Below are effective hole mass and band gap for 8 crystals of space group R-3m. These are calculated values, obtained with LDA+U in VASP. The geometries used here come from a prior r2SCAN relaxation. The atomic mass column is taken from the formula. It was not calculated.

| crystal | mean atomic mass (u) | hole mass (mₑ) | band gap (eV) |
|---|---|---|---|
| LiTaN2 | 53.98 | 0.344 | 1.23 |
| HfSnO4 | 60.20 | 1.103 | 2.35 |
| HfTiO4 | 48.39 | 0.661 | 2.15 |
| TaAgN2 | 79.21 | 0.317 | 0.69 |
| TaCuN2 | 68.13 | 0.304 | 0.66 |
| MgZnO2 | 30.42 | 1.197 | 2.75 |
| ZrHfO4 | 55.62 | 0.710 | 3.34 |
| HfSiO4 | 45.10 | 0.931 | 1.57 |

Of all crystals listed, ZrHfO4 has the largest band gap (3.34 eV) and TaCuN2 the smallest (0.66 eV). Crystals with a larger effective hole mass mostly have a larger band gap as well. The tendency does not hold for HfSnO4 and ZrHfO4. Here HfSnO4 has the larger effective hole mass, 1.103 mₑ against 0.710 mₑ, but a smaller band gap, 2.35 eV against 3.34 eV. Mean band gap: 0.86 eV for the 3 crystals that contain tantalum, 2.43 eV for the rest.